The table lists 10 crystals that contain silicon together with their density of states near the Fermi level and mean nearest-neighbour distance, as calculated with HSE12s in the unnamed code.

| crystal | structure | DOS within 0.2 eV of the Fermi level (states/eV per atom) | mean nearest-neighbour distance (Å) |
|---|---|---|---|
| V3WSi2 | Fmm2 | 0.41 | 2.46 |
| TiMoSi4 | F222 | 0.20 | 2.49 |
| TiTaSi4 | F222 | 0.21 | 2.53 |
| NbMo2Si6 | C222 | 0.23 | 2.53 |
| NbW2Si6 | C222 | 0.20 | 2.54 |
| MoSi2 | I4/mmm | 0.05 | 2.56 |
| Ta3WSi2 | Fmm2 | 0.53 | 2.57 |
| Zr3WSi2 | Fmm2 | 0.51 | 2.68 |
| LaZnSi | P6_3/mmc | 0.57 | 2.72 |
| BaZnSi | P6_3/mmc | 0.14 | 2.87 |

The density of states near the Fermi level and the mean nearest-neighbour distance don't seem to be connected in any clear way here. LaZnSi comes out on top for density of states near the Fermi level with 0.57 states/eV per atom, while MoSi2 sits at the bottom with 0.05 states/eV per atom. Averaged over the 3 crystals that contain molybdenum, the density of states near the Fermi level is 0.16 states/eV per atom. The other crystals average 0.37 states/eV per atom.